**Table of minimum direct gaps: crystals that contain calcium**

Using CP2K at the PBE+D3 level, I obtained the minimum direct gaps of 10 crystals that contain calcium, as listed below. I did not relax the structures again, as this had been done beforehand with PBEsol. I did not calculate the mean atomic mass. It is fixed by the chemical formula alone.

| crystal | structure | mean atomic mass (u) | minimum direct gap (eV) |
|---|---|---|---|
| CaZnCdO3 | P3m1 | 44.31 | 0.68 |
| Ca2Ga2HgO6 | R-3m | 46.93 | 0.70 |
| CaCd2P2 | P-3m1 | 65.37 | 0.95 |
| CaZn3O4 | R3m | 37.53 | 1.09 |
| Ca4As2O | I4/mmm | 46.59 | 1.45 |
| CaLi4N2 | I4_1/amd | 13.69 | 1.59 |
| BaCaGa4O8 | Imm2 | 41.74 | 3.18 |
| SrCa3O4 | C2/m | 33.98 | 3.75 |
| CaClF | P4/nmm | 31.51 | 5.63 |
| CaLiAlF6 | P312 | 20.89 | 8.00 |

In most cases, the crystal with the larger minimum direct gap has the lower mean atomic mass. The tendency does not hold for CaCd2P2 and CaZnCdO3: although the minimum direct gap of CaCd2P2 (0.95 eV) is larger than that of CaZnCdO3 (0.68 eV), the mean atomic mass of CaCd2P2 (65.37 u) is higher than that of CaZnCdO3 (44.31 u).